### Poisson's ratio and lattice parameter b across crystals of space group Ama2

What we had here were 8 crystals of space group Ama2, and for each of them we calculated the Poisson's ratio and lattice parameter b with SevenNet-0, using SevenNet.

```
crystal,Poisson's ratio,b (Å)
Cr2PtW,0.42,7.0356
CuAgHgSnSe4,0.42,8.3135
ReW2Mo,0.39,7.1026
Nb2VNi,0.39,7.0434
Zn2SnPbAs4,0.38,8.3448
Zn2SiSnAs4,0.38,8.1573
MgZnSn2As4,0.36,8.4701
Zn2AlCuTe4,0.34,8.6472
```

The 4 crystals that contain zinc had a mean Poisson's ratio of 0.36, compared with 0.41 for the others. As a tendency rather than a strict rule, the crystals with the higher Poisson's ratios had the smaller lattice parameters b. An exception we marked was CuAgHgSnSe4. Its Poisson's ratio of 0.42 was higher than the 0.39 of ReW2Mo, but its lattice parameter b of 8.3135 Å came out larger than the 7.1026 Å of ReW2Mo.